For 18 crystals that contain tin, the volume per atom and density were calculated with PBE in the unnamed plane-wave code and are given in the table. The mean atomic mass is not a calculated result but follows from the formula.

```
crystal            volume per atom (Å³)  density (g/cm³)  mean atomic mass (u)
Mn3Sn (P6_3/mmc)                   13.4              8.8                  70.9
SnH (I4/mmm)                       15.6              6.4                  59.9
GeSn2N2 (C2/m)                     16.6              6.8                  67.6
Si3Sn (Im-3m)                      19.6              4.3                  50.7
Cu2ZnSnS4 (I-4)                    20.4              4.5                  54.9
CoSn (P6_3/mmc)                    21.0              7.0                  88.8
Ta2Sn (F-43m)                      23.5             11.3                 160.2
Sn4H (P-43m)                       23.8              6.6                  95.2
Sn5H (R-3m)                        24.1              6.8                  99.1
Sn3P4 (R-3m)                       25.4              4.5                  68.6
Sn4SeS3 (Cm)                       26.5              5.1                  81.2
SnCl (wurtzite)                    27.1              4.7                  77.1
Sn2As (P-31m)                      29.5              5.9                 104.1
SnPb5Se6 (P4/mmm)                  29.7              7.6                 135.7
Sn4Se3 (R-3m)                      29.8              5.7                 101.7
Cd4Sn (P-43m)                      30.0              6.3                 113.7
SnTe (I4mm)                        32.9              6.2                 123.2
SnBi4Te (P4/nmm)                   34.8              8.6                 180.4
```

Where the volume per atom is larger, the mean atomic mass is usually higher too. This does not hold for SnCl and Ta2Sn. The volume per atom of SnCl is larger, 27.1 Å³ against 23.5 Å³, while its mean atomic mass is lower, 77.1 u against 160.2 u. The volume per atom ranges from 13.4 Å³ for Mn3Sn to 34.8 Å³ for SnBi4Te. Despite almost equal values of volume per atom, 23.5 Å³ for Ta2Sn and 23.8 Å³ for Sn4H, the mean atomic mass is 160.2 u for the one and 95.2 u for the other.

Compared with measurement, volumes are usually slightly overestimated by PBE, and densities slightly underestimated.